The Young's modulus and transverse speed of sound shown below were computed for 8 crystals of space group P4mm using PBEsol in the unnamed plane-wave code.

```json
[
  {"crystal": "Th2AsIO2", "Young's modulus (GPa)": 101.29, "transverse speed of sound (km/s)": 2.228},
  {"crystal": "TaAlCoPt", "Young's modulus (GPa)": 285.66, "transverse speed of sound (km/s)": 2.806},
  {"crystal": "Th2BiIO2", "Young's modulus (GPa)": 117.83, "transverse speed of sound (km/s)": 2.150},
  {"crystal": "ZrHfTi2N4", "Young's modulus (GPa)": 423.88, "transverse speed of sound (km/s)": 4.548},
  {"crystal": "Th2SbIO2", "Young's modulus (GPa)": 132.78, "transverse speed of sound (km/s)": 2.384},
  {"crystal": "Th2PIO2", "Young's modulus (GPa)": 99.81, "transverse speed of sound (km/s)": 2.232},
  {"crystal": "ZnPdRuPb", "Young's modulus (GPa)": 116.67, "transverse speed of sound (km/s)": 1.851},
  {"crystal": "TaAlCoRh", "Young's modulus (GPa)": 271.65, "transverse speed of sound (km/s)": 3.018}
]
```

On the whole, the Young's modulus is higher where the transverse speed of sound is higher, although the trend is not strict. Not every pair follows this pattern. Although Th2PIO2 has a higher transverse speed of sound than Th2BiIO2, 2.232 km/s versus 2.150 km/s, its Young's modulus of 99.81 GPa is lower than that of Th2BiIO2, which is 117.83 GPa.